### Refractive index and lattice parameter c of selected crystals of space group Cmcm that contain oxygen

The table below lists refractive index and lattice parameter c for 12 crystals of space group Cmcm that contain oxygen, calculated with r2SCAN in the unnamed code. The average atomic mass column is taken from the chemical formula, not computed.

| crystal | long-wavelength refractive index | mean atomic mass (u) | c (Å) |
|---|---|---|---|
| MgSnO3 | 1.95 | 38 | 7.38 |
| BaTe2O6 | 2.04 | 54 | 7.36 |
| SrTe2O6 | 2.03 | 49 | 7.35 |
| MgGeO3 | 1.91 | 29 | 6.93 |
| MgSiO3 | 1.78 | 20 | 6.66 |
| Ba2SrO3 | 2.01 | 68 | 6.46 |
| BaCaSO | 2.05 | 56 | 6.43 |
| BaSr2O3 | 1.96 | 60 | 6.33 |
| BaCdSO | 2.23 | 74 | 6.32 |
| BaMgSO | 2.02 | 52 | 6.17 |
| BaZnSO | 2.18 | 63 | 6.12 |
| SrO2 | 1.63 | 40 | 4.89 |

The refractive index of BaCdSO is the highest in the set (2.23), and that of SrO2 is the lowest (1.63). As a rule, mean atomic mass and refractive index go up together here: a higher mean atomic mass mostly comes with a higher refractive index. Ba2SrO3 and BaTe2O6 do not fit the tendency. The mean atomic mass of Ba2SrO3 is higher (68 u against 54 u), while its refractive index is lower (2.01 against 2.04). Another case of this kind concerns BaSr2O3 and SrTe2O6. Of the two, BaSr2O3 has the higher mean atomic mass, 60 u as opposed to 49 u, whereas its refractive index is lower: 1.96 against 2.03 for SrTe2O6. Mean refractive index: 2.07 for the 7 crystals that contain barium, 1.86 for the remaining ones. For MgSiO3 1.78, MgGeO3 1.91, MgSnO3 1.95, where one element moves down its group, each step gives a larger value of refractive index.